### Table of gap between filled and empty levels, outward shift of the neighbours and defect formation energy: point defects in crystals that contain cadmium

This table holds calculated gap between filled and empty levels, outward shift of the neighbours and defect formation energy for 11 point defects in crystals that contain cadmium. The method is r2SCAN+D3(BJ)-ATM, and the program is the unnamed code.

\begin{tabular}{lrrrrr}
\hline
crystal & crystal structure & defect & gap between filled and empty levels (eV) & mean outward shift of neighbours (Å) & defect formation energy (eV) \\
\hline
ScInCdO4 & R3m & Cd vacancy, cell of 48 atoms & 0.16 & -0.011 & 6.1 \\
MgCdSeS & P3m1 & S-on-Se antisite, cell of 36 atoms & 2.03 & -0.086 & -0.3 \\
Ga4CdO7 & C2/c & Ga vacancy (site 2 of 2), cell of 23 atoms & 1.01 & 0.165 & 10.1 \\
CdHg2Te2Se & P3m1 & Se-on-Te antisite (next to 1 Cd and 3 Hg), cell of 24 atoms & 0.00 & -0.117 & -0.2 \\
Al4CdP4Se & R3m & P-on-Al antisite (site 1 of 4), cell of 40 atoms & 0.00 & -0.026 & 3.3 \\
Cd2Hg2Te3Se & R3m & Te-on-Hg antisite (next to 3 Se and 1 Te), cell of 32 atoms & 0.19 & 0.082 & 1.7 \\
Mg2ZnCdO4 & Pmm2 & O vacancy (site 1 of 4), cell of 31 atoms & 2.03 & -0.019 & 5.2 \\
BaCdPF & P4/nmm & F vacancy, cell of 31 atoms & 0.00 & 0.103 & 6.8 \\
Be4CdSe2S3 & R3m & Be-on-S antisite (site 1 of 3), cell of 40 atoms & 0.71 & 0.046 & 7.3 \\
Zn2Cd3Te3S2 & R3m & S-on-Te antisite (next to 4 Cd), cell of 30 atoms & 0.61 & -0.237 & -0.9 \\
CdO & P4\_2/mnm & O vacancy, cell of 31 atoms & 1.28 & -0.233 & 2.7 \\
\hline
\end{tabular}

Of all entries, the Ga vacancy in Ga4CdO7 has the largest outward shift of the neighbours (0.165 Å) and the S-on-Te antisite in Zn2Cd3Te3S2 the smallest (−0.237 Å). Crystals with a larger outward shift of the neighbours mostly have a higher defect formation energy as well. Against this tendency, the outward shift of the neighbours of the Te-on-Hg antisite in Cd2Hg2Te3Se exceeds that of the O vacancy in Mg2ZnCdO4 (0.082 Å against −0.019 Å), while its defect formation energy is lower: 1.7 eV against 5.2 eV. Another exception: the S-on-Se antisite in MgCdSeS has a larger outward shift of the neighbours than the O vacancy in CdO (−0.086 Å against −0.233 Å) and still a lower defect formation energy (−0.3 eV against 2.7 eV). The defects are neutral. Their energies are for atoms exchanged with the pure elements.